## The effective hole mass and minimum direct gap of sheets that contain antimony

Calculations with PBE+D3(BJ) in VASP 6.6.1 provide the effective hole mass and minimum direct gap of the 10 sheets that contain antimony gathered in the table below.

```
crystal                form  hole mass (mₑ)  minimum direct gap (eV)
SnSb2Te2Se2    single layer           0.210                    0.479
Bi2Sb4Te6Se3       2 layers           0.244                    0.503
BiSb3Te6           3 layers           0.327                    0.305
Sb6Te6Se2S         2 layers           0.326                    0.405
ScSb3Te4Se2    single layer           0.711                    1.033
SbI3               3 layers           5.095                    2.051
Sc2BiSbTe2Se4  single layer           0.409                    1.408
InSbSe3            2 layers           0.477                    0.838
Sb2Se3             3 layers           0.374                    0.843
Sb6Te8S            2 layers           0.221                    0.481
```

A tendency can be seen between the two properties, in that a larger effective hole mass usually comes with a larger minimum direct gap. The tendency does not hold everywhere. Compared with Sb6Te8S, BiSb3Te6 has the larger effective hole mass (0.327 mₑ against 0.221 mₑ) but a minimum direct gap that is smaller, 0.305 eV against 0.481 eV. Among these crystals the minimum direct gap is largest for SbI3, at 2.051 eV, and smallest for BiSb3Te6, at 0.305 eV. Averaged over the 7 crystals that contain tellurium, the minimum direct gap comes to 0.659 eV, compared with 1.244 eV for the remainder.